Point defects in crystals that contain aluminium and their calculated distance to the site's neighbours and density of states near the Fermi level

For 11 point defects in crystals that contain aluminium, the distance to the site's neighbours and density of states near the Fermi level were obtained from HSE06 calculations carried out in the unnamed plane-wave code, and the results are compiled below.

```json
[
  {"crystal": "Nb2AlC", "crystal structure": "P6_3/mmc", "defect": "5.56% Sn", "mean distance to neighbours (Å)": 3.025, "DOS within 0.4 eV of the Fermi level (states/eV per atom)": 0.3},
  {"crystal": "Al", "crystal structure": "fcc", "defect": "Sb-doped, cell of 36 atoms", "mean distance to neighbours (Å)": 2.951, "DOS within 0.4 eV of the Fermi level (states/eV per atom)": 0.3},
  {"crystal": "TiAl3", "crystal structure": "I4/mmm", "defect": "8.33% In", "mean distance to neighbours (Å)": 2.906, "DOS within 0.4 eV of the Fermi level (states/eV per atom)": 0.3},
  {"crystal": "TiAl", "crystal structure": "P4/mmm", "defect": "Hf-doped, cell of 32 atoms", "mean distance to neighbours (Å)": 2.880, "DOS within 0.4 eV of the Fermi level (states/eV per atom)": 0.6},
  {"crystal": "TaAl3", "crystal structure": "I4/mmm", "defect": "Mo-doped, cell of 36 atoms", "mean distance to neighbours (Å)": 2.803, "DOS within 0.4 eV of the Fermi level (states/eV per atom)": 0.1},
  {"crystal": "AlCu", "crystal structure": "C2/m", "defect": "10% Hg", "mean distance to neighbours (Å)": 2.773, "DOS within 0.4 eV of the Fermi level (states/eV per atom)": 0.2},
  {"crystal": "TiAlCu2", "crystal structure": "Heusler", "defect": "Sn-doped, cell of 32 atoms", "mean distance to neighbours (Å)": 2.692, "DOS within 0.4 eV of the Fermi level (states/eV per atom)": 0.3},
  {"crystal": "AlP", "crystal structure": "NiAs type", "defect": "6.25% Si", "mean distance to neighbours (Å)": 2.578, "DOS within 0.4 eV of the Fermi level (states/eV per atom)": 0.1},
  {"crystal": "Al2Cu", "crystal structure": "I4/mcm", "defect": "25% V", "mean distance to neighbours (Å)": 2.563, "DOS within 0.4 eV of the Fermi level (states/eV per atom)": 0.4},
  {"crystal": "AlCo2Si2", "crystal structure": "P-3m1", "defect": "Mn-doped, cell of 30 atoms", "mean distance to neighbours (Å)": 2.447, "DOS within 0.4 eV of the Fermi level (states/eV per atom)": 0.3},
  {"crystal": "AlCo", "crystal structure": "CsCl type", "defect": "Ge-doped, cell of 32 atoms", "mean distance to neighbours (Å)": 2.415, "DOS within 0.4 eV of the Fermi level (states/eV per atom)": 0.3}
]
```

With 3.025 Å, the distance to the site's neighbours of Nb2AlC with 5.56% Sn is the largest in the set. The smallest distance to the site's neighbours, 2.415 Å, is calculated for Ge-doped AlCo. The distance to the site's neighbours and the density of states near the Fermi level of the listed crystals do not appear to be correlated in any clear way. Similar distances to the site's neighbours are obtained for AlP with 6.25% Si and Al2Cu with 25% V (2.578 Å against 2.563 Å), whereas their densities of states near the Fermi level are clearly distinct (0.1 states/eV per atom against 0.4 states/eV per atom).